Results for films that contain molybdenum: density of states near the Fermi level and work function

Calculated density of states near the Fermi level and work function for 6 films that contain molybdenum are tabulated here. Method: PBEsol, program: GPAW 26.7.0 with local orbitals. Before these runs, all structures were relaxed using r2SCAN.

| crystal | crystal structure | film | DOS within 0.2 eV of the Fermi level (states/eV per atom) | work function (eV) |
|---|---|---|---|---|
| Nb2MoSi6(001) | C222 | 13.1 Å | 0.572 | 4.0 |
| WMoSi3Ge(010) | Amm2 | 6.8 Å | 0.743 | 4.4 |
| MoSiGe(010) | Fdd2 | 6.6 Å | 0.613 | 4.4 |
| W2MoSi4Ge2(010) | C2/m | 9.1 Å | 0.494 | 4.5 |
| MoAsP(010) | Cmc2_1 | 11.5 Å | 0.336 | 4.8 |
| LiMoC2(11-20) | R-3m | 4.6 Å | 0.485 | 4.8 |

Crystals with a higher density of states near the Fermi level mostly have a smaller work function. The comparison between WMoSi3Ge(010) and Nb2MoSi6(001) breaks the pattern. The density of states near the Fermi level is 0.743 states/eV per atom for WMoSi3Ge(010) and 0.572 states/eV per atom for Nb2MoSi6(001), but the work function of WMoSi3Ge(010), 4.4 eV, is larger than the 4.0 eV found for Nb2MoSi6(001).